The table below covers 15 crystals of space group P3m1 that contain sulfur. Its columns give the minimum direct gaps. None of these values was measured. They come from r2SCAN calculations in GPAW. We did not relax the structures with the same method. That step was done with PBE+D3(BJ). No calculation is behind the mean atomic mass. You can read it off the formula.

| crystal | mean atomic mass (u) | minimum direct gap (eV) |
|---|---|---|
| HfSnSe3S | 94.36 | 1.267 |
| HfSnSe2S2 | 86.54 | 1.632 |
| Mo2TeSe2S | 84.92 | 1.522 |
| PtSn2Se2S4 | 79.85 | 1.519 |
| ZrSnSe3S | 79.82 | 1.195 |
| W3MoSeS7 | 79.24 | 1.624 |
| Mo2Se3S | 76.81 | 1.277 |
| Ga4TeSe2S | 74.56 | 1.015 |
| Mo2TeS3 | 69.28 | 1.011 |
| Ga4TeSeS2 | 68.70 | 0.470 |
| Ga4Se3S | 68.48 | 1.450 |
| GeSeS | 61.22 | 0.994 |
| Al4TeSeS2 | 47.33 | 1.630 |
| Al4Se3S | 47.11 | 2.742 |
| ScGaS3 | 42.17 | 1.718 |

There is no clear link between the mean atomic mass and the minimum direct gap here. Of all crystals here, Al4Se3S has the largest minimum direct gap: 2.742 eV. Ga4TeSeS2 has the smallest minimum direct gap: 0.470 eV. The mean atomic mass of Al4TeSeS2 is 47.33 u, that of Al4Se3S is 47.11 u. These are close. Yet the minimum direct gap is 1.630 eV for Al4TeSeS2 and 2.742 eV for Al4Se3S.